The following table brings together 9 crystals of space group Pm-3m that contain sulfur, with transverse speed of sound, band gap and mean nearest-neighbour distance for each, as calculated with r2SCAN in the program VASP 6.6.1.

```
crystal	transverse speed of sound (km/s)	band gap (eV)	mean nearest-neighbour distance (Å)
Sn3PbS4	2.4	0.0	2.9266
ScMn3S4	3.6	0.0	2.6006
Sc3MnS4	3.9	0.0	2.6032
Pb4TeS3	2.0	0.4	3.0652
SrPb3S4	2.2	0.8	2.9949
K8Se3S	2.0	2.6	3.2664
Ca4Se3S	3.1	2.6	2.9415
K8SeS3	2.2	2.7	3.2279
K3SF	2.7	3.1	2.7166
```

The transverse speed of sound and the mean nearest-neighbour distance tend to pull in opposite directions: where the transverse speed of sound is higher, the mean nearest-neighbour distance is usually smaller. The trend does not always hold. Sc3MnS4 has a higher transverse speed of sound than ScMn3S4 (3.9 km/s against 3.6 km/s), yet its mean nearest-neighbour distance is larger: 2.6032 Å compared with 2.6006 Å. The 3 crystals in the table that contain lead have a mean transverse speed of sound of 2.2 km/s, compared with 2.9 km/s for the rest.